Band gap and electron affinity of films with (001) faces

This table lists band gap and electron affinity for 10 films with (001) faces, all calculated with HSE06@PBE in GPAW 26.7.0. The atomic positions and cells were relaxed with r2SCAN first.

| crystal | crystal structure | film | band gap (eV) | electron affinity (eV) |
|---|---|---|---|---|
| InCl(001) | Cmcm | 11.2 Å | 2.35 | 3.109 |
| SiGe2(001) | C2/c | 12.9 Å, H-capped | 1.47 | 3.332 |
| MgF2(001) | rutile | 6.0 Å | 8.44 | 1.648 |
| ZrHfO4(001) | P-42_1m | 19.3 Å | 5.43 | 1.364 |
| PbTe(001) | rock salt | 9.7 Å | 1.23 | 3.570 |
| CaI2(001) | Pnnm | 4.5 Å | 5.18 | 2.238 |
| HfO2(001) | P4_2/mnm | 9.6 Å | 5.52 | 1.692 |
| AlAs(001) | Pa-3 | 13.9 Å | 1.73 | 3.919 |
| Na2Be2O3(001) | P2_1/c | 4.9 Å | 4.50 | 1.531 |
| CsI3(001) | Pnma | 15.7 Å | 2.77 | 3.826 |

- Of all the crystals listed, AlAs(001) comes out with the largest electron affinity, 3.919 eV, while ZrHfO4(001) has the smallest, 1.364 eV.
- Crystals with a larger electron affinity mostly have a smaller band gap.
- One exception is MgF2(001) against ZrHfO4(001): MgF2(001) has the larger electron affinity (1.648 eV versus 1.364 eV), but its band gap is larger, 8.44 eV versus 5.43 eV.
- Averaged over the 3 crystals that contain oxygen, electron affinity comes to 1.529 eV. For all the others it's 3.092 eV.